Using PBE in VASP, the bulk modulus, density and volume per atom were calculated for 12 crystals that contain arsenic, and the results are tabulated below. The mean atomic mass is not a calculated result but follows from the formula.

| crystal | structure | bulk modulus (GPa) | density (g/cm³) | mean atomic mass (u) | volume per atom (Å³) |
|---|---|---|---|---|---|
| In3SbAs2 | Imm2 | 43.9 | 5.359 | 103 | 31.813 |
| NbAs | rock salt | 145.5 | 7.606 | 84 | 18.319 |
| NbAs | NiAs type | 158.1 | 7.887 | 84 | 17.668 |
| Ga4SbAs3 | P-43m | 55.1 | 5.135 | 78 | 25.280 |
| In2BAs3 | P3m1 | 57.8 | 5.299 | 78 | 24.296 |
| Ga4SbAsP2 | P-42m | 62.5 | 4.711 | 67 | 23.682 |
| Al3Ga2SbAs4 | R3m | 59.5 | 4.275 | 64 | 24.929 |
| HgSbAsO6 | P312 | 111.0 | 7.002 | 55 | 12.998 |
| Al2GaAs2P | I-4m2 | 70.2 | 3.719 | 51 | 22.658 |
| Al6Sb2AsP3 | C2 | 66.4 | 3.287 | 48 | 24.130 |
| Al5As3P2 | R3m | 73.1 | 3.121 | 42 | 22.431 |
| Al5As2P3 | R3m | 76.2 | 2.864 | 38 | 21.896 |

Values of density range from 2.864 g/cm³ for Al5As2P3 to 7.887 g/cm³ for NbAs (NiAs type). On the whole, the density rises with the mean atomic mass. For Ga4SbAs3 and HgSbAsO6 the order is different: Ga4SbAs3 has the higher mean atomic mass (78 u versus 55 u), while its density (5.135 g/cm³) is lower than that of HgSbAsO6 (7.002 g/cm³). Density equals mean atomic mass over volume per atom. Ga4SbAs3 has the heavier atoms, but at 25.280 Å³ per atom, against 12.998 Å³ for HgSbAsO6, they are spread out enough to make it the less dense. The mean density is 3.453 g/cm³ over the 5 crystals that contain aluminium and 6.143 g/cm³ over the remainder.

PBE usually gives volumes slightly larger than measured, and so densities slightly too low.